SIESTA 5.4.2 calculations with PW91 gave the minimum direct gap and effective hole mass of the 7 crystals that contain oxygen tabulated below. The crystal structures were relaxed beforehand with LDA. The mean atomic mass is not calculated but follows from the formula.

| crystal | structure | minimum direct gap (eV) | hole mass (mₑ) | mean atomic mass (u) |
|---|---|---|---|---|
| TiPbBi2O6 | R3 | 2.3 | 0.88 | 76.90 |
| Mg3Zn5O8 | Pm | 1.8 | 0.77 | 32.99 |
| ZrPbBi2O6 | R3 | 2.3 | 0.83 | 81.24 |
| ZrTi2Pb3O9 | P4mm | 1.9 | 0.49 | 63.50 |
| HfPbBi2O6 | R3 | 2.4 | 0.87 | 89.96 |
| AlGaO3 | R3c | 4.3 | 1.48 | 28.94 |
| SnPbBi2O6 | R3 | 2.3 | 1.30 | 83.99 |

Effective hole mass and minimum direct gap tend to rise together: a larger effective hole mass mostly means a larger minimum direct gap. SnPbBi2O6 is an exception: its effective hole mass is larger than that of HfPbBi2O6 (1.30 mₑ against 0.87 mₑ), yet its minimum direct gap is smaller (2.3 eV against 2.4 eV). The minimum direct gap ranges from 1.8 eV for Mg3Zn5O8 to 4.3 eV for AlGaO3.